Computed minimum optical phonon frequency and volume per atom of crystals of space group R-3m

This table gives computed minimum optical phonon frequency and volume per atom for 13 crystals of space group R-3m. The calculations used r2SCAN+rVV10 as implemented in the unnamed code. The mean atomic mass is not a computed result. It follows directly from the chemical formula.

```
crystal     min. optical phonon at Γ (cm⁻¹)  mean atomic mass (u)  volume per atom (Å³)
PbI2                                   60.0                153.67                42.589
HgPbI4                                 14.5                152.56                39.080
Ba4CdHgSn2                             33.0                137.47                36.876
PbBr2                                  65.1                122.34                35.162
SnSb2Te4                               33.4                124.66                32.607
Bi2Te2S                                36.3                141.04                31.833
Sc2PbTe4                               40.6                115.36                31.321
Sc2SnTe4                               41.5                102.72                30.730
PbAs2Te2S2                             30.3                 96.62                25.811
BaPbO2                               −152.6                 94.13                23.662
Ge2SeS                               −123.7                 64.07                20.591
AgAu3O2                                52.3                121.80                17.444
Cu3AgO2                                81.2                 55.08                13.870
```

Among these crystals, the volume per atom is largest for PbI2 (42.589 Å³). It is smallest for Cu3AgO2 (13.870 Å³). A larger volume per atom usually goes with a higher mean atomic mass in this set.

Compare PbAs2Te2S2 with AgAu3O2. The volume per atom is larger for PbAs2Te2S2 (25.811 Å³ against 17.444 Å³). The mean atomic mass is lower for PbAs2Te2S2 (96.62 u against 121.80 u). The 3 crystals that contain oxygen have a mean volume per atom of 18.325 Å³. The remaining crystals average 32.660 Å³. We report imaginary phonon frequencies as negative numbers in the table. Any such entry marks the structure as unstable in its present form.